This table lists volume per atom, formation energy and density for 9 crystals that contain iridium, all calculated with PBE in SIESTA.

```
crystal,volume per atom (Å³),formation energy (eV/atom),density (g/cm³)
CoNi2IrSi8 (Cm),13.92,-0.42,5.9
TiIrO4 (Pmmm),10.83,-1.93,7.8
TiNbIr2O8 (Cmmm),11.16,-1.92,8.1
Co3IrSi4 (R3),11.71,-0.58,8.5
NiIrSi2 (Pm),13.59,-0.58,9.4
Ir3RuO8 (R-3),9.87,-0.85,11.3
Cu4AgIr (Pm),13.35,0.12,11.5
Mn3PtIrMo3 (Pm),13.81,-0.05,12.6
LiIr6P4 (P-6m2),14.31,-0.43,13.5
```

Of all the crystals listed, Cu4AgIr comes out with the highest formation energy, 0.12 eV/atom, while TiIrO4 has the lowest, -1.93 eV/atom. Roughly speaking, crystals with a higher formation energy tend to have a larger volume per atom too. Cu4AgIr and LiIr6P4 don't follow the trend. The formation energy of Cu4AgIr is 0.12 eV/atom, that of LiIr6P4 -0.43 eV/atom, yet Cu4AgIr has the smaller volume per atom: 13.35 Å³ against 14.31 Å³.